For 11 crystals that contain hafnium, the elastic constant C11, elastic constant C12 and elastic constant C13 were calculated with MACE-MPA-0, using MACE 0.3.16. The results are gathered in the table below.

| crystal | C11 (GPa) | C12 (GPa) | C13 (GPa) |
|---|---|---|---|
| CaHfAs2 (R-3m) | 136.2 | 33 | 47.0 |
| Mg2HfTiO6 (R3) | 294.6 | 122 | 75.4 |
| HfMnSi (P6_3/mmc) | 258.1 | 104 | 78.3 |
| Hf2VRu (P4/mmm) | 254.3 | 83 | 92.0 |
| ZrHfGe2O8 (P-4m2) | 267.0 | 100 | 130.2 |
| HfTaNi6 (P-6m2) | 337.8 | 152 | 134.2 |
| Zr2HfSiO8 (I-4m2) | 124.7 | 283 | 135.8 |
| Hf5NbC3N3 (P3m1) | 496.2 | 167 | 155.2 |
| HfV2CN2 (P3m1) | 433.2 | 176 | 191.1 |
| HfNbMo2N4 (P4/mmm) | 429.7 | 337 | 203.9 |
| HfNb2V3N6 (P3m1) | 380.0 | 200 | 239.2 |

If we compare the elastic constant C12 with the elastic constant C13, we see a general tendency for a higher elastic constant C12 to come with a higher elastic constant C13. An exception is Mg2HfTiO6. Its elastic constant C12 (122 GPa) is higher than that of Hf2VRu (83 GPa), while its elastic constant C13 (75.4 GPa) is lower than that of Hf2VRu (92.0 GPa).